Listed below are 9 crystals that contain aluminium with their density and band gap. These are calculated values, obtained with r2SCAN in VASP.

```
crystal      structure  density (g/cm³)  band gap (eV)
La2AlGaO6          R-3            6.885            4.8
ScAl2B5N8           Cm            3.477            2.8
TaNbAl2O8         Cmmm            6.113            2.0
AlGaIn2N4         Ama2            6.050            1.2
Al2In4As3P3         Cm            4.575            1.1
Al4As3N          Pm-3m            4.513            0.0
TaAl            P4/mmm           10.413            0.0
AlInFe2Co4      P4/nmm            8.319            0.0
YAl2InAs4       P4/mmm            5.385            0.0
```

Across these crystals, the density and the band gap vary without any clear relation to each other.